### Shear modulus and maximum zone-centre phonon frequency without LO shift of crystals that contain tantalum

GPAW 26.7.0 was used to calculate shear modulus and maximum zone-centre phonon frequency without LO shift at the PBE level for 12 crystals that contain tantalum, and the table reports the values obtained.

```
crystal,structure,shear modulus (GPa),"max. phonon at Γ, no LO shift (cm⁻¹)"
TaIr3,Cu3Au type,209.16,170.50
Hf2TaNbC4,P4/mmm,206.60,656.79
Ta2VSi6,C222,139.75,418.43
TaVP2,Imm2,111.96,399.02
TaMo2,I4/mmm,109.94,267.76
Ta2NbGe6,C222,107.75,254.47
Sr2Ta2O7,Fd-3m,96.23,832.35
Ta2CoMo,Heusler,92.24,232.85
Ba2Ta2O7,Fd-3m,87.13,767.51
TaW,Cmmm,77.21,191.44
TaNbPC,P-6m2,45.49,542.12
TaNbTe8,P422,20.41,212.36
```

No clear relation between shear modulus and maximum zone-centre phonon frequency without LO shift is seen in this table. The largest value of shear modulus is found for TaIr3, the smallest for TaNbTe8. The two values are 209.16 GPa and 20.41 GPa.